### Calculated band gap, mean nearest-neighbour distance, effective electron mass and effective hole mass of crystals of space group C2

Calculations with VASP 6.6.1 at the PBEsol level yielded the band gap, mean nearest-neighbour distance, effective electron mass and effective hole mass reported below for 10 crystals of space group C2. It should be kept in mind that calculations of this kind leave open whether every one of these crystals can be made, as some exist only on paper.

| crystal | band gap (eV) | mean nearest-neighbour distance (Å) | electron mass (mₑ) | hole mass (mₑ) |
|---|---|---|---|---|
| BaTi2O5 | 2.1 | 1.9510 | 1.00 | 2.752 |
| SiGe2S6 | 1.6 | 2.1819 | 0.52 | 0.953 |
| K2Hg3Ge2S8 | 1.4 | 2.3854 | 0.38 | 0.822 |
| Sn3CO8 | 1.1 | 1.7670 | 0.32 | 3.040 |
| Zn4SiSn3P8 | 1.1 | 2.3510 | 0.31 | 0.200 |
| Li2Ga2SeS3 | 2.8 | 2.3276 | 0.31 | 0.552 |
| Al2Ag2S3O | 1.8 | 2.1018 | 0.28 | 1.855 |
| MgZn5Al4N8 | 1.4 | 1.9176 | 0.26 | 1.284 |
| AlAgAs2P2 | 0.9 | 2.3695 | 0.24 | 0.557 |
| Ga3In2P5 | 1.2 | 2.3939 | 0.09 | 0.178 |

Among the crystals in the table, Ga3In2P5 has the largest mean nearest-neighbour distance (2.3939 Å), whereas Sn3CO8 has the smallest (1.7670 Å). In general, a larger mean nearest-neighbour distance goes along with a smaller effective hole mass in this set. This trend does not hold for every pair, however. Of K2Hg3Ge2S8 and Zn4SiSn3P8, K2Hg3Ge2S8 has the larger mean nearest-neighbour distance (2.3854 Å against 2.3510 Å), yet its effective hole mass (0.822 mₑ) is larger than that of Zn4SiSn3P8 (0.200 mₑ).